### Band gap and volume per atom of crystals of space group R3m that contain arsenic

The following table gathers the band gap and volume per atom of 9 crystals of space group R3m that contain arsenic. All values come from calculations with SCAN, carried out in VASP.

| crystal | band gap (eV) | volume per atom (Å³) |
|---|---|---|
| B5SbAs4 | 0.8 | 14.54 |
| Ga2AsP | 1.3 | 21.45 |
| AlTlAsP | 0.4 | 24.75 |
| Al2SbAs | 0.8 | 26.00 |
| YAlAsP | 1.7 | 26.84 |
| SiPbAs2 | 0.0 | 27.11 |
| NaAsCO | 3.1 | 29.14 |
| Tl3AsSe3 | 1.0 | 29.86 |
| AlInBiAs | 0.0 | 29.95 |

Setting the band gap beside the volume per atom, we see no recognizable trend in the values of this table. In the table, AlInBiAs has the largest volume per atom and B5SbAs4 the smallest, with values of 29.95 Å³ and 14.54 Å³ respectively.